The table lists the calculated minimum direct gaps of 8 crystals that contain lead, obtained with RPBE in GPAW 26.7.0. Before these calculations, the structures were relaxed with rev-vdW-DF2. Mean atomic masses derive from the formulas, not from the calculations.

| crystal | mean atomic mass (u) | minimum direct gap (eV) |
|---|---|---|
| PbI2 (P6_3mc) | 153.67 | 2.347 |
| PbBr2 (P6_3mc) | 122.34 | 2.666 |
| PbO (P4/nmm) | 111.60 | 2.240 |
| PbCl2 (P6_3mc) | 92.70 | 3.269 |
| SnPbO2 (P4mm) | 89.48 | 1.885 |
| GePbO2 (P4/nmm) | 77.96 | 1.509 |
| GePbO2 (Cm) | 77.96 | 1.501 |
| ZnPbO2 (P4mm) | 76.14 | 2.010 |

In most cases the minimum direct gap is larger where the mean atomic mass is higher. PbI2 departs from this: its mean atomic mass is higher than that of PbCl2 (153.67 u against 92.70 u), yet its minimum direct gap is smaller (2.347 eV against 3.269 eV). The mean minimum direct gap is 1.829 eV for the 5 crystals that contain oxygen and 2.761 eV for the remainder.